Crystals of space group R3 and their minimum optical phonon frequency, bulk modulus and elastic constant C33

Below, 10 crystals of space group R3 are listed together with their minimum optical phonon frequency, bulk modulus and elastic constant C33. All values were obtained from calculations with SevenNet-l3i5 in SevenNet 0.13.0.

```
crystal	min. optical phonon at Γ (cm⁻¹)	bulk modulus (GPa)	C33 (GPa)
Pt4Bi7Sb	30	87.5	111.0
Ti2RuBiO6	58	150.7	170.3
Al2GaInS6	80	88.0	140.9
BaHfFe2O6	108	108.8	157.6
Co3PdSi4	114	216.3	284.6
LuGaIn2O6	117	163.8	221.9
ScIn3O6	126	155.7	205.7
YAlIn2O6	134	148.8	183.3
ScGa3O6	145	182.6	272.4
ScAl3O6	239	209.0	345.7
```

The bulk modulus ranges from 87.5 GPa for Pt4Bi7Sb to 216.3 GPa for Co3PdSi4. A general tendency is observed for the bulk modulus and the elastic constant C33 to rise together. One departure is seen for Ti2RuBiO6, whose bulk modulus of 150.7 GPa is higher than the 148.8 GPa of YAlIn2O6, while its elastic constant C33 of 170.3 GPa is lower than the 183.3 GPa of YAlIn2O6. The bulk modulus decreases at every step of the series ScAl3O6 209.0 GPa, ScGa3O6 182.6 GPa, ScIn3O6 155.7 GPa, in which a single element moves down its group.

The ability to make all of these crystals is not demonstrated by such calculations, and some of them are known only on paper.